Calculated density of states near the Fermi level, net spin moment per atom and degree of spin polarisation near the Fermi level of crystals that contain iron

For 11 crystals that contain iron, the density of states near the Fermi level, net spin moment per atom and degree of spin polarisation near the Fermi level were calculated with PBEsol in VASP. The results are given in the following table. The crystal structures used here had previously been relaxed with PBE. The mean atomic mass is included for reference. It is determined by the formula, not by the calculations.

| crystal | structure | mean atomic mass (u) | DOS within 0.2 eV of the Fermi level (states/eV per atom) | net moment per atom (μB) | degree of spin polarisation (%) |
|---|---|---|---|---|---|
| Fe7Pd | Cmmm | 62 | 0.93 | 2.2 | 0.6 |
| Fe4CoNi | Amm2 | 57 | 0.96 | 2.2 | 65.5 |
| Fe3Ni4 | C2/m | 57 | 0.98 | 1.5 | 65.9 |
| FeBC | P-6m2 | 26 | 0.34 | 0.9 | 65.9 |
| FeNiPdPt | Pmmm | 104 | 0.89 | 1.2 | 55.4 |
| LaFeSO2 | P4/mmm | 52 | 0.57 | 0.7 | 58.3 |
| Fe3C2 | I4/mmm | 38 | 0.96 | 0.8 | 46.5 |
| FeNi | R-3m | 57 | 0.92 | 1.6 | 61.1 |
| FeCoB2 | Pmn2_1 | 34 | 0.62 | 0.3 | 66.6 |
| Li2FeIrO4 | R-3m | 41 | 0.67 | 0.6 | 19.0 |
| MnFeCo2 | Immm | 57 | 1.04 | 2.2 | 5.9 |

A tendency is apparent: where the net spin moment per atom is larger, the mean atomic mass is usually higher as well. This does not hold for Fe4CoNi and FeNiPdPt. The net spin moment per atom is 2.2 μB for Fe4CoNi and 1.2 μB for FeNiPdPt, whereas the mean atomic mass is 57 u for Fe4CoNi and 104 u for FeNiPdPt, so that the mean atomic mass of Fe4CoNi is lower. A second exception is given by FeBC and Li2FeIrO4. Of the two, the larger net spin moment per atom belongs to FeBC (0.9 μB, against 0.6 μB for Li2FeIrO4), while its mean atomic mass of 26 u is nonetheless lower than the 41 u of Li2FeIrO4.